For 8 crystals of three elements, the volume per atom, net spin moment per atom outside the frozen 4f shells and formation energy were calculated with VASP at the PBE level. The results are given in the table. Unlike the other quantities, the mean atomic mass follows from the composition alone and was not obtained from the calculations.

| crystal | structure | volume per atom (Å³) | net moment per atom, without frozen 4f (μB) | formation energy (eV/atom) | mean atomic mass (u) |
|---|---|---|---|---|---|
| Er3Co3Hg | Cmcm | 19.3 | 0.00 | −0.27 | 125.60 |
| SmMn2Pd9 | R-3m | 17.5 | 0.00 | −0.24 | 101.50 |
| Tb8Fe5B12 | Immm | 13.8 | 0.00 | −0.17 | 67.22 |
| HoMnSi | Pnma | 18.1 | 0.00 | −0.54 | 82.65 |
| Pr4Mn3Ge16 | P4/mmm | 19.4 | 0.10 | −0.30 | 82.20 |
| NdV4Si12 | Im-3 | 18.0 | 0.17 | 0.36 | 40.30 |
| Sm2Mn15Ni2 | R-3m | 13.3 | 0.46 | 0.03 | 65.38 |
| HoMn9Ge2 | I4_1/amd | 13.0 | 0.68 | −0.03 | 67.05 |

Crystals with a larger volume per atom tend to have a lower formation energy. Not every pair fits. For NdV4Si12 the volume per atom is 18.0 Å³ and the formation energy is 0.36 eV/atom. For Tb8Fe5B12 they are 13.8 Å³ and −0.17 eV/atom. The formation energy of NdV4Si12 is higher, although its volume per atom is larger. Although HoMnSi and NdV4Si12 have almost equal volumes per atom (18.1 Å³ and 18.0 Å³), a clear difference in the formation energy is found, with −0.54 eV/atom against 0.36 eV/atom.